Calculations with r2SCAN+rVV10 in the unnamed code supplied the mean nearest-neighbour distance and formation energy of the 11 crystals of space group Cmcm shown in the table.

| crystal | mean nearest-neighbour distance (Å) | formation energy (eV/atom) |
|---|---|---|
| TaAgO3 | 1.962 | −2.0695 |
| Na9Sn4 | 3.104 | −0.2454 |
| SnSe | 2.703 | −0.4612 |
| CaCo2O4 | 1.954 | −1.8612 |
| Na9Pb4 | 3.184 | −0.2270 |
| ScZnPt | 2.667 | −1.0092 |
| MgCo2O4 | 1.906 | −1.7728 |
| Pb3SeO6 | 1.961 | −1.1281 |
| Pb3TeO6 | 2.049 | −1.1218 |
| Pb3SO6 | 1.877 | −1.4764 |
| Sn2PbSeS2 | 2.874 | −0.5390 |

Na9Pb4 shows the largest mean nearest-neighbour distance in the table (3.184 Å), while Pb3SO6 shows the smallest mean nearest-neighbour distance (1.877 Å). A larger mean nearest-neighbour distance tends to go with a higher formation energy, although not in every case. One departure from the trend concerns TaAgO3 and Pb3SO6. The mean nearest-neighbour distance is 1.962 Å for TaAgO3 and 1.877 Å for Pb3SO6, while the formation energy is −2.0695 eV/atom and −1.4764 eV/atom respectively, so the formation energy of TaAgO3 is lower. Although their mean nearest-neighbour distance is almost equal (1.962 Å for TaAgO3, 1.961 Å for Pb3SeO6), the two crystals differ markedly in formation energy, with −2.0695 eV/atom and −1.1281 eV/atom.